The table below lists the gap between filled and empty levels and defect formation energy of 12 sulfur interstitials, all calculated with PBE in GPAW.

```
crystal     crystal structure                                                                       defect  gap between filled and empty levels (eV)  defect formation energy (eV)
Ge3TeSeS                   Cm  S interstitial, −1.5% biaxial strain in the (11-20) plane, cell of 25 atoms                                      0.29                         1.689
Mg2SnPb3S6               P3m1                                             S interstitial, cell of 37 atoms                                      0.03                         1.039
TaCu3S4                 P-43m                                             S interstitial, cell of 33 atoms                                      1.43                         1.401
GaInS3                    R3c                                             S interstitial, cell of 31 atoms                                      0.16                         1.264
Li2S                     Immm    S interstitial, +3.6% biaxial strain in the (110) plane, cell of 25 atoms                                      2.16                         5.550
CdZnS2                 P6_3mc                                             S interstitial, cell of 33 atoms                                      0.87                         1.612
PbSnS2                   R-3m                                             S interstitial, cell of 29 atoms                                      0.09                         1.443
Zn3Se2S                  P3m1                                             S interstitial, cell of 25 atoms                                      1.02                         1.957
Na2S             antifluorite                                             S interstitial, cell of 49 atoms                                      2.03                         4.144
Zn2TeS                    R3m                                             S interstitial, cell of 29 atoms                                      0.74                         0.986
ZnS                    P6_3mc                                             S interstitial, cell of 37 atoms                                      1.60                         3.953
ZnCd2Se2S                Imm2                                             S interstitial, cell of 31 atoms                                      0.70                         1.073
```

The gaps between filled and empty levels and defect formation energies broadly follow each other: where the gap between filled and empty levels is larger, the defect formation energy is mostly higher too. The trend does not hold for the S interstitial in Zn2TeS and the S interstitial in PbSnS2. Although the gap between filled and empty levels of the S interstitial in Zn2TeS is larger (0.74 eV compared with 0.09 eV), its defect formation energy of 0.986 eV is lower than the 1.443 eV of the S interstitial in PbSnS2. A second departure is seen for the S interstitial in TaCu3S4 relative to the S interstitial in Ge3TeSeS: the gap between filled and empty levels of the S interstitial in TaCu3S4 is larger, 1.43 eV versus 0.29 eV, whereas its defect formation energy is lower, 1.401 eV versus 1.689 eV. The defects are neutral, and their energies refer to atoms exchanged with the pure elements.